Computed density and volume per atom of selected crystals of space group P-4m2

For this report I calculated the density and volume per atom of 10 crystals of space group P-4m2, using LDA in VASP, and the results are gathered in the table below. The mean atomic mass was not calculated but simply worked out from each formula.

| crystal | density (g/cm³) | volume per atom (Å³) | mean atomic mass (u) |
|---|---|---|---|
| GaAlN2 | 4.85 | 10.7 | 31.18 |
| Al2P3 | 3.03 | 16.1 | 29.38 |
| ZnSn2N2 | 6.54 | 16.8 | 66.16 |
| SiGe3 | 4.75 | 21.5 | 61.49 |
| GaAlAs2 | 4.59 | 22.3 | 61.64 |
| CdGeAs2 | 5.67 | 24.5 | 83.72 |
| GaInAs2 | 5.62 | 24.7 | 83.60 |
| NaTlS2 | 4.56 | 26.5 | 72.87 |
| HgCdSe2 | 7.03 | 27.8 | 117.74 |
| La3In | 7.47 | 29.6 | 132.89 |

Of the crystals in the table, La3In has the highest density (7.47 g/cm³) and Al2P3 has the lowest density (3.03 g/cm³). Crystals whose mean atomic mass is higher mostly turn out to have a higher density as well.

NaTlS2 goes against this. Its mean atomic mass is higher than that of GaAlN2 (72.87 u against 31.18 u), yet its density is lower (4.56 g/cm³ against 4.85 g/cm³). Although the atoms of NaTlS2 are heavier, it is the less dense of the two because they take up more room, with a volume per atom of 26.5 Å³ compared with 10.7 Å³ for GaAlN2. Density is the mean atomic mass divided by the volume per atom, so this fully accounts for the difference. Taking the 3 crystals that contain aluminium on their own gives a mean density of 4.16 g/cm³, while the rest of the table averages 5.95 g/cm³.

Measured densities are usually slightly lower than those from LDA, because LDA tends to give slightly smaller volumes.